# Calculated density of states near the Fermi level and maximum atomic spin moment of films that contain palladium

Please find below the density of states near the Fermi level and maximum atomic spin moment of 11 films that contain palladium, which I calculated with PBEsol in Quantum ESPRESSO.

```
crystal          crystal structure                    film  DOS within 0.2 eV of the Fermi level (states/eV per atom)  max. spin moment of an atom (μB)
Ni4Pd(100)                    C2/m                   3.6 Å                                                       2.05                              0.85
Ni5Pd2(100)                   C2/m                  12.0 Å                                                       1.64                              0.89
NiPd(11-20)                   R-3m                   6.6 Å                                                       1.61                              0.93
VPd3(100)                   I4/mmm                   5.7 Å                                                       1.10                              1.55
Co3Pd(110)                    Pmmm                   8.3 Å                                                       0.99                              1.92
CoNiPdPt(110)                 P4mm                   5.6 Å                                                       1.44                              2.14
CrPdSbAs(10-10)                  –  7 Å, As at the surface                                                       0.56                              2.73
Fe2CoPd(001)                  Cmcm                   8.1 Å                                                       0.85                              3.03
FePd(110)                   P4/mmm                   9.4 Å                                                       0.85                              3.16
MnPdTe2(10-10)               P-3m1                  14.3 Å                                                       0.51                              3.81
MnFeNiPd(110)                 P4mm                   5.7 Å                                                       0.79                              3.82
```

In the table, Ni4Pd(100) has the highest density of states near the Fermi level and MnPdTe2(10-10) the lowest density of states near the Fermi level, with values of 2.05 states/eV per atom and 0.51 states/eV per atom respectively. The maximum atomic spin moment and the density of states near the Fermi level tend to move in opposite directions: crystals with a larger maximum atomic spin moment mostly show a lower density of states near the Fermi level. An exception can be seen in FePd(110), whose maximum atomic spin moment (3.16 μB) is larger than that of CrPdSbAs(10-10) (2.73 μB), while its density of states near the Fermi level (0.85 states/eV per atom) is higher than that of CrPdSbAs(10-10) (0.56 states/eV per atom). Averaged over the 5 crystals that contain nickel, the density of states near the Fermi level is 1.51 states/eV per atom. For the remaining crystals it is 0.81 states/eV per atom.